Calculated mean nearest-neighbour distance and surface energy of films with (010) faces

The table lists the mean nearest-neighbour distance and surface energy of 7 films with (010) faces, calculated with EAM in LAMMPS.

```
crystal         crystal structure    film  mean nearest-neighbour distance (Å)  surface energy (J/m²)
Ti2TaMo3(010)                Cmmm   9.2 Å                               2.7527                    1.9
TaMo5(010)                   Cmmm  20.2 Å                               2.7329                    2.1
TiMo2(010)                   Fmmm  11.4 Å                               2.7248                    1.9
TiW7(010)                    Cmmm   4.5 Å                               2.7147                    2.4
Fe3CoNiPd(010)               Amm2   7.3 Å                               2.5034                    1.7
Fe4Ni(010)                   Fmmm   3.9 Å                               2.4386                    1.6
Fe3Ni2(010)                  Fmmm   5.6 Å                               2.4254                    1.6
```

A larger mean nearest-neighbour distance usually goes together with a higher surface energy in this table. The trend is broken by Ti2TaMo3(010) and TiW7(010). With 2.7527 Å, Ti2TaMo3(010) has a larger mean nearest-neighbour distance than TiW7(010) with 2.7147 Å, but the surface energy of Ti2TaMo3(010) (1.9 J/m²) is lower than that of TiW7(010) (2.4 J/m²).